## Point defects in crystals that contain titanium: density of states near the Fermi level and outward shift of the neighbours

Calculations with PBEsol in the unnamed plane-wave code gave the density of states near the Fermi level and outward shift of the neighbours listed here. The table holds 12 point defects in crystals that contain titanium.

| crystal | crystal structure | defect | DOS within 0.4 eV of the Fermi level (states/eV per atom) | mean outward shift of neighbours (Å) |
|---|---|---|---|---|
| Ti5Ga4 | P6_3/mcm | Ti vacancy (11-fold site), cell of 35 atoms | 1.00 | -0.098 |
| TiTaAl3Ag3 | Pmm2 | Ta-on-Ag antisite (next to 4 Ag, 6 Al, 2 Ta and 2 Ti), cell of 32 atoms | 0.68 | -0.005 |
| Ti2AlN | Cmcm | Al vacancy, −0.5% biaxial strain in the (10-10) plane, cell of 31 atoms | 0.54 | -0.011 |
| Ti5Ru4W | P4/mmm | W vacancy, cell of 39 atoms | 0.49 | -0.023 |
| Ti4Si5Ge3 | C2 | Ti-on-Ge antisite (site 3 of 3), cell of 36 atoms | 0.44 | 0.015 |
| HfTi3CN3 | R3m | N vacancy (site 3 of 3), +4.5% biaxial strain in the (0001) plane, cell of 31 atoms | 0.37 | 0.064 |
| ZrHf2Ti2N5 | C2/m | Hf-on-Ti antisite, cell of 30 atoms | 0.37 | 0.024 |
| Ti6AlSiC4 | P-6m2 | C vacancy (site 2 of 2), cell of 47 atoms | 0.36 | 0.059 |
| ZrTi5N6 | C2/m | Ti vacancy (site 2 of 3), cell of 35 atoms | 0.35 | 0.072 |
| Ti3CN2 | Immm | N-on-C antisite, cell of 30 atoms | 0.35 | 0.011 |
| TiTaCN | R3m | Ta vacancy, cell of 27 atoms | 0.27 | 0.047 |
| Sc3TiN4 | Pm-3m | N vacancy (next to 6 Sc), cell of 31 atoms | 0.22 | 0.062 |

The highest density of states near the Fermi level in the table belongs to the Ti vacancy in Ti5Ga4. The lowest belongs to the N vacancy in Sc3TiN4. Compare outward shift of the neighbours and density of states near the Fermi level. In most cases, the crystal with the larger outward shift of the neighbours has the lower density of states near the Fermi level. The tendency does not hold for the N vacancy in HfTi3CN3 and the N-on-C antisite in Ti3CN2. The outward shift of the neighbours is 0.064 Å for the N vacancy in HfTi3CN3 and 0.011 Å for the N-on-C antisite in Ti3CN2. The density of states near the Fermi level is 0.37 states/eV per atom for the N vacancy in HfTi3CN3 and 0.35 states/eV per atom for the N-on-C antisite in Ti3CN2, so higher for the N vacancy in HfTi3CN3. 7 crystals here contain nitrogen. Their mean density of states near the Fermi level is 0.35 states/eV per atom. For the others, it is 0.59 states/eV per atom.